Mean nearest-neighbour distance and density for a set of crystals that contain cadmium

The table below lists the mean nearest-neighbour distance and density of 10 crystals that contain cadmium, calculated with PBE in the unnamed plane-wave code. No calculation is behind the mean atomic mass. It is fixed by the formula. With PBE, calculated volumes are usually a little larger than measured, and densities a little too low. As a caveat, a calculation of this type cannot confirm that all of these crystals can be made. Some are known only on paper.

```
crystal	mean nearest-neighbour distance (Å)	density (g/cm³)	mean atomic mass (u)
Cd2Bi (P6_3/mmc)	3.107	8.858	144.60
In2Cd3Ag3 (Fmmm)	3.074	8.791	111.31
CdPb3TeSe3 (Cm)	2.883	7.309	137.32
Cd2PdPt (C2/m)	2.830	12.299	131.58
Zn3CdTe4 (P-43m)	2.708	5.465	102.37
MgCdSn2PbS5 (Fmm2)	2.679	5.227	74.16
Mg2ZnCd4S7 (R-3m)	2.665	4.833	56.29
Cd2SeS (R3m)	2.596	5.009	83.96
CdGeAs2 (I-42d)	2.531	5.294	83.72
Ba4Zn3CdSe4O4 (Pm)	2.315	5.453	77.36
```

Where mean nearest-neighbour distance is larger, mean atomic mass is usually higher too. Compare MgCdSn2PbS5 with Cd2SeS. The mean nearest-neighbour distance of MgCdSn2PbS5 is larger (2.679 Å against 2.596 Å), yet its mean atomic mass (74.16 u) is lower than that of Cd2SeS (83.96 u). The largest mean nearest-neighbour distance in the table belongs to Cd2Bi (3.107 Å), the smallest to Ba4Zn3CdSe4O4 (2.315 Å).